For 10 crystals of space group I2_13, the formation energy and lattice parameter a were calculated with PBE+U using VASP, and the table gives the results.

<table>
<tr><th>crystal</th><th>formation energy (eV/atom)</th><th>a (Å)</th></tr>
<tr><td>Rb2Mn2O3</td><td>-1.59</td><td>8.760</td></tr>
<tr><td>K2Fe2O3</td><td>-1.52</td><td>8.380</td></tr>
<tr><td>Cs2Fe2O3</td><td>-1.49</td><td>8.884</td></tr>
<tr><td>La2Eu3Al2Ir3</td><td>-0.54</td><td>10.037</td></tr>
<tr><td>Gd5Ga2Ru3</td><td>-0.43</td><td>9.707</td></tr>
<tr><td>Gd5Al2Ru3</td><td>-0.41</td><td>9.728</td></tr>
<tr><td>Eu5Ir3Pb2</td><td>-0.31</td><td>10.413</td></tr>
<tr><td>Gd5Be2Ru3</td><td>-0.18</td><td>9.484</td></tr>
<tr><td>Eu5Al2Ru3</td><td>-0.01</td><td>10.064</td></tr>
<tr><td>Eu5Zn2Re3</td><td>0.70</td><td>10.102</td></tr>
</table>

In most pairs, the crystal with the higher formation energy also has the larger lattice parameter a. The tendency fails for Gd5Be2Ru3 and La2Eu3Al2Ir3. Although Gd5Be2Ru3 has the higher formation energy, -0.18 eV/atom against -0.54 eV/atom, its lattice parameter a of 9.484 Å is smaller than the 10.037 Å of La2Eu3Al2Ir3. Eu5Al2Ru3 and Eu5Ir3Pb2 form a further exception. The formation energy of Eu5Al2Ru3, -0.01 eV/atom, is higher than the -0.31 eV/atom of Eu5Ir3Pb2, but its lattice parameter a, 10.064 Å, is smaller than the 10.413 Å of Eu5Ir3Pb2.